Here are 6 crystals of space group Im-3 with their lattice parameter a and elastic constant C12. Every value comes from a SevenNet-l3i5 calculation run in SevenNet 0.13.0.

```
crystal       a (Å)  C12 (GPa)
Co12W        6.6860      160.6
Cu3Si4O12    6.8699      138.0
Cu12W        6.8927      109.6
BaCu3Ru4O12  7.5656      147.9
Ca3Hf4SnO12  8.1062      107.1
NiAs3        8.3803       63.7
```

- There is a clear tendency here for a larger lattice parameter a to come with a lower elastic constant C12.
- Compare BaCu3Ru4O12 with Cu3Si4O12. BaCu3Ru4O12 has a larger lattice parameter a, 7.5656 Å against 6.8699 Å, and still its elastic constant C12, at 147.9 GPa, is higher than that of Cu3Si4O12, at 138.0 GPa.
- Among the 3 crystals that contain copper, the mean lattice parameter a is 7.1094 Å. The remaining crystals average 7.7242 Å.
- No crystal in the table exceeds the lattice parameter a of NiAs3, at 8.3803 Å, and none falls below that of Co12W, at 6.6860 Å.